### Point defects in crystals that contain chlorine, calculated distance to the site's neighbours, change in volume per atom and maximum gap near the Fermi level

The distance to the site's neighbours, change in volume per atom and maximum gap near the Fermi level shown here for 14 point defects in crystals that contain chlorine are calculated values. VASP 6.6.1 was used, with r2SCAN as the method.

| crystal | crystal structure | defect | mean distance to neighbours (Å) | change in volume (%) | max. gap near the Fermi level (eV) |
|---|---|---|---|---|---|
| Na3ClO | Pm-3m | Li-doped, cell of 40 atoms | 1.92 | -1.088 | 2.75 |
| BaClF | P4/nmm | 12.5% O | 2.67 | 0.568 | 3.94 |
| Na5BrCl4 | R-3m | Li-doped, cell of 30 atoms | 2.75 | -1.464 | 5.14 |
| Li3ClO | Pm-3m | N-doped, cell of 40 atoms | 1.99 | 1.832 | 4.24 |
| SrClF | P4/nmm | 12.5% O | 2.52 | 0.601 | 4.52 |
| CaClF | P4/nmm | Rb-doped, cell of 24 atoms | 2.72 | 5.798 | 6.53 |
| Rb2PbCl6 | Fm-3m | Zr-doped, cell of 36 atoms | 2.47 | -0.698 | 1.81 |
| CdHClO | P6_3mc | S-doped, cell of 32 atoms | 2.72 | 0.289 | 1.97 |
| K3BaSe2Cl | P4/mmm | I-doped, cell of 28 atoms | 3.43 | 2.265 | 1.34 |
| Ca2Br3Cl | Pm | Bi-doped, cell of 24 atoms | 3.13 | 1.167 | 2.12 |
| KNaCl2 | P4/mmm | Se-doped, cell of 32 atoms | 3.10 | 1.232 | 3.36 |
| NaAgCl2 | P3m1 | 11.1% Cd | 2.94 | 1.351 | 1.57 |
| YBi2ClO4 | P4/mmm | 12.5% Cd | 2.28 | -0.536 | 2.13 |
| Cu3TeS3Cl | R3m | Br-doped, cell of 32 atoms | 2.57 | 0.757 | 1.05 |

When the maximum gap near the Fermi level and the distance to the site's neighbours are compared across the table, no consistent relation is found. The mean maximum gap near the Fermi level is 5.00 eV for the 3 crystals that contain fluorine and 2.50 eV for all others.